We calculate density of states near the Fermi level, outward shift of the neighbours and maximum shift of a host atom for 6 point defects in crystals that contain tantalum with r2SCAN, running the unnamed code, and list the results below.

```
crystal     crystal structure                                              defect  DOS within 0.4 eV of the Fermi level (states/eV per atom)  mean outward shift of neighbours (Å)  max. shift of a host atom (Å)
Ta3W4                      R3           W vacancy (site 2 of 2), cell of 34 atoms                                                       0.65                                 -0.06                            0.1
Ti3Ta2Si3                Ama2  Ti-on-Ta antisite (15-fold site), cell of 32 atoms                                                       0.69                                  0.00                            0.0
BaSrTa2O6              P4/mmm           O vacancy (site 3 of 3), cell of 29 atoms                                                       0.24                                 -0.01                            0.0
Ta2W2Si7Ge                 Cm          Si vacancy (site 4 of 7), cell of 35 atoms                                                       0.25                                 -0.01                            0.2
ZrTa5C6                 P-3m1          Ta vacancy (site 1 of 3), cell of 47 atoms                                                       0.25                                  0.07                            0.1
TaMoN2                  P-3m1          Mo vacancy (site 1 of 2), cell of 31 atoms                                                       0.31                                  0.02                            0.2
```

Among these crystals, the Ti-on-Ta antisite in Ti3Ta2Si3 shows the highest density of states near the Fermi level (0.69 states/eV per atom), while the O vacancy in BaSrTa2O6 shows the lowest (0.24 states/eV per atom). We find no clear link between the density of states near the Fermi level and the maximum shift of a host atom for these crystals.